### Calculated maximum shift of a host atom and defect formation energy of point defects in crystals that contain palladium

Listed below are the maximum shift of a host atom and defect formation energy of 14 point defects in crystals that contain palladium, each computed at the PBEsol level with Quantum ESPRESSO.

```
crystal   crystal structure                                                                        defect  max. shift of a host atom (Å)  defect formation energy (eV)
KPd2O3                 R-3m                                    Pd vacancy (6-fold site), cell of 23 atoms                          0.458                          2.52
K2PdCl4              P4/mmm                                                  Cl vacancy, cell of 27 atoms                          0.213                          2.50
SrPd2           cubic Laves                                                  Sr vacancy, cell of 23 atoms                          0.438                          2.03
TlPd5As              P4/mmm                            Tl-on-Pd antisite (12-fold site), cell of 28 atoms                          0.134                          1.69
Y3Pd4                   R-3                                    Pd vacancy (site 2 of 3), cell of 27 atoms                          0.057                          1.69
Pd                      fcc                                              N interstitial, cell of 28 atoms                          0.058                          1.34
MnPd                 P4/mmm                                                  Mn vacancy, cell of 31 atoms                          0.021                          1.31
PdTeSe                 P3m1                                             Pd interstitial, cell of 28 atoms                          0.310                          0.54
InPd2Sb              P4/mmm                                           Pd-on-In antisite, cell of 32 atoms                          0.168                          0.13
TiPd3            Cu3Au type                                           Ti-on-Pd antisite, cell of 32 atoms                          0.046                          0.03
FeNi2Pd              P4/mmm                                           Ni-on-Pd antisite, cell of 32 atoms                          0.053                          0.02
PdPt                 P4/mmm  Pd-on-Pt antisite, −0.5% biaxial strain in the (001) plane, cell of 32 atoms                          0.013                         -0.02
CoNi3Pd4               R-3m                                           Ni-on-Co antisite, cell of 32 atoms                          0.016                         -0.15
ZrPd3            Cu3Au type                                           Pd-on-Zr antisite, cell of 32 atoms                          0.003                         -1.09
```

- On the whole, the maximum shift of a host atom and the defect formation energy rose together: crystals whose maximum shift of a host atom was larger mostly also had a higher defect formation energy.
- Compared with the Pd vacancy in Y3Pd4, the Pd interstitial in PdTeSe had a larger maximum shift of a host atom (0.310 Å against 0.057 Å) but a lower defect formation energy (0.54 eV against 1.69 eV), contrary to the trend.
- The Pd-on-In antisite in InPd2Sb and the N interstitial in Pd were also an exception: the Pd-on-In antisite in InPd2Sb had the larger maximum shift of a host atom (0.168 Å against 0.058 Å), yet its defect formation energy was lower than that of the N interstitial in Pd (0.13 eV against 1.34 eV).
- The maximum shift of a host atom ranged from 0.003 Å for the Pd-on-Zr antisite in ZrPd3 to 0.458 Å for the Pd vacancy in KPd2O3.

Only neutral defects were considered, with energies referenced to exchange of atoms with the pure elements.